For 8 point defects in crystals that contain oxygen, the maximum gap near the Fermi level and maximum atomic spin moment below were calculated with LDA in CP2K 2026.2. A separate method, r2SCAN, was used to relax the structures first.

```
crystal  crystal structure                        defect  max. gap near the Fermi level (eV)  max. spin moment of an atom (μB)
Al2O3                 R-3c    Ti-doped, cell of 40 atoms                               4.200                             0.987
Rb2MoO4               C2/m    Cl-doped, cell of 28 atoms                               3.278                             0.751
CO2               P4_12_12                      12.5% Sb                               2.903                             0.422
TiZnO3                 R-3    Ga-doped, cell of 40 atoms                               2.886                             0.144
YCuO2                 R-3m     P-doped, cell of 52 atoms                               1.849                             0.579
ZrO2              P4_2/nmc     P-doped, cell of 24 atoms                               1.534                             0.528
ZnSnO3                 R32  Sn vacancy, cell of 39 atoms                               1.461                             0.000
InCuO2                R-3m     P-doped, cell of 28 atoms                               0.396                             0.185
```

As a tendency, the maximum atomic spin moment is larger where the maximum gap near the Fermi level is larger. The tendency does not hold for CO2 with 12.5% Sb against P-doped YCuO2. With a maximum gap near the Fermi level of 2.903 eV against 1.849 eV, CO2 with 12.5% Sb still has a maximum atomic spin moment of 0.422 μB, which is smaller than the 0.579 μB of P-doped YCuO2.